# Computed defect formation energy and maximum shift of a host atom: point defects in crystals that contain magnesium

For 14 point defects in crystals that contain magnesium, defect formation energy and maximum shift of a host atom were calculated with PET-OMat-S+D3(BJ) in UPET 0.3.1 and are tabulated below.

| crystal | crystal structure | defect | defect formation energy (eV) | max. shift of a host atom (Å) |
|---|---|---|---|---|
| MgO | rock salt | Mg vacancy, cell of 31 atoms | 8.9 | 0.09 |
| Mg3Zn2O5 | R-3m | Mg vacancy (site 2 of 2), cell of 39 atoms | 7.7 | 0.14 |
| Mg2SiSnN4 | I-4 | Mg vacancy (site 1 of 2), cell of 31 atoms | 5.9 | 0.20 |
| MgZn2S3 | R3m | S vacancy (next to 1 Mg and 3 Zn), cell of 23 atoms | 4.1 | 0.55 |
| MgZn5S6 | Cm | S vacancy (site 4 of 6), cell of 35 atoms | 3.9 | 0.58 |
| MgZn4Cd3O8 | Cm | Cd interstitial, cell of 33 atoms | 3.3 | 2.21 |
| MgZnCd3Te5 | R3m | Zn-on-Te antisite (next to 3 Cd and 1 Zn), cell of 30 atoms | 3.1 | 0.31 |
| Mg3ZnS4 | Pm-3m | Zn interstitial, cell of 33 atoms | 2.4 | 1.07 |
| MgZnSe2 | P3m1 | Zn interstitial, cell of 37 atoms | 2.0 | 0.11 |
| MgZnSi2N4 | Pc | Zn-on-Mg antisite, cell of 32 atoms | 1.7 | 0.03 |
| Ca2Mg4Bi3As | P3m1 | Mg vacancy (site 1 of 4), cell of 29 atoms | 1.7 | 0.28 |
| MgZnO2 | P3m1 | H interstitial, cell of 37 atoms | 1.5 | 0.74 |
| MgSc4ZnS8 | F-43m | Zn interstitial, cell of 29 atoms | 1.3 | 2.18 |
| MgZnHg3Te5 | Imm2 | Zn-on-Hg antisite (site 3 of 3), cell of 30 atoms | -0.6 | 0.19 |

Values of maximum shift of a host atom run from 0.03 Å (the Zn-on-Mg antisite in MgZnSi2N4) up to 2.21 Å (the Cd interstitial in MgZn4Cd3O8). No clear link between the defect formation energy and the maximum shift of a host atom appears here.